## Mean nearest-neighbour distance and surface energy of films with (010) faces

Calculations with SevenNet-l3i5+D3(BJ) in SevenNet gave the mean nearest-neighbour distance and surface energy of the 12 films with (010) faces listed here.

| crystal | crystal structure | film | mean nearest-neighbour distance (Å) | surface energy (J/m²) |
|---|---|---|---|---|
| SiO2(010) | Pna2_1 | 10.6 Å | 1.60 | 2.04 |
| SiGeN2O(010) | Cm | 6.0 Å | 1.69 | 2.15 |
| SiGeO4(010) | Pmn2_1 | 17.3 Å | 1.81 | 1.06 |
| ZnGeN2(010) | Pna2_1 | 9.6 Å | 1.87 | 2.11 |
| Ti2GeSnO8(010) | Immm | 9.8 Å | 1.92 | 1.28 |
| MgZn2O3(010) | Imm2 | 9.8 Å | 1.94 | 1.21 |
| CdPdO3(010) | Cc | 21.3 Å | 2.00 | 0.61 |
| ZrHfO4(010) | Pc | 15.1 Å | 2.08 | 2.03 |
| YF3(010) | Pnma | 6.9 Å | 2.26 | 0.66 |
| Al2GaP3(010) | Cc | 11.7 Å | 2.33 | 1.08 |
| Mg4TeSe3(010) | Cm | 6.4 Å | 2.54 | 0.63 |
| Sb4Te3Se3(010) | C2/m | 4.2 Å | 2.68 | 0.35 |

A larger mean nearest-neighbour distance generally went together with a lower surface energy. ZrHfO4(010) and SiGeO4(010) did not follow this tendency. ZrHfO4(010) had the larger mean nearest-neighbour distance of the two (2.08 Å against 1.81 Å), but its surface energy of 2.03 J/m² was higher than the 1.06 J/m² of SiGeO4(010).

Another exception was found for Al2GaP3(010) and CdPdO3(010). The mean nearest-neighbour distance of Al2GaP3(010), 2.33 Å, was larger than that of CdPdO3(010), 2.00 Å, but the surface energy of Al2GaP3(010), 1.08 J/m², was higher than that of CdPdO3(010), 0.61 J/m². The mean surface energy was 1.75 J/m² for the 3 crystals that contain silicon, and 1.11 J/m² for the rest. The calculated surface energy was highest for SiGeN2O(010) (2.15 J/m²) and lowest for Sb4Te3Se3(010) (0.35 J/m²).